The values in this table are volume per atom, minimum optical phonon frequency and maximum zone-centre phonon frequency without LO shift for 14 crystals that contain silicon, calculated in LAMMPS at the Tersoff level. The mean atomic mass column comes from the chemical formula alone, not from the calculations.

| crystal | structure | volume per atom (Å³) | min. optical phonon at Γ (cm⁻¹) | max. phonon at Γ, no LO shift (cm⁻¹) | mean atomic mass (u) |
|---|---|---|---|---|---|
| SiO2 | P6_222 | 14.28 | -116 | 1241.44 | 20.0 |
| Si3C | R3m | 14.43 | 235 | 881.11 | 24.1 |
| Si7Ge | P-43m | 20.33 | 203 | 527.37 | 33.7 |
| Si3Ge | Fmm2 | 21.93 | 208 | 549.89 | 39.2 |
| Si3Ge | P-6m2 | 20.64 | 86 | 521.32 | 39.2 |
| Si3Ge | Pmn2_1 | 20.64 | 135 | 524.37 | 39.2 |
| Si3Ge | C2/m | 20.64 | 143 | 529.39 | 39.2 |
| Si5Ge3 | Cmm2 | 20.95 | 172 | 514.97 | 44.8 |
| Si3Ge2 | C2/m | 21.02 | 102 | 525.23 | 45.9 |
| SiGe | P1 | 19.50 | 87 | 474.67 | 50.4 |
| SiGe | Amm2 | 21.28 | 124 | 500.83 | 50.4 |
| SiGe | Pm | 21.27 | 115 | 503.45 | 50.4 |
| SiGe | Ama2 | 21.28 | 126 | 497.30 | 50.4 |
| SiGe7 | P-43m | 22.28 | 157 | 411.31 | 67.1 |

If you compare volumes per atom and mean atomic masses, the crystals with the larger volumes per atom mostly also have the higher mean atomic masses. Si3Ge (Fmm2) goes against this. Its volume per atom is larger than that of SiGe (P1) (21.93 Å³ against 19.50 Å³), yet its mean atomic mass is lower (39.2 u against 50.4 u). In the table of phonon frequencies, a negative value stands for an imaginary frequency. When one appears, the structure is not stable in this form.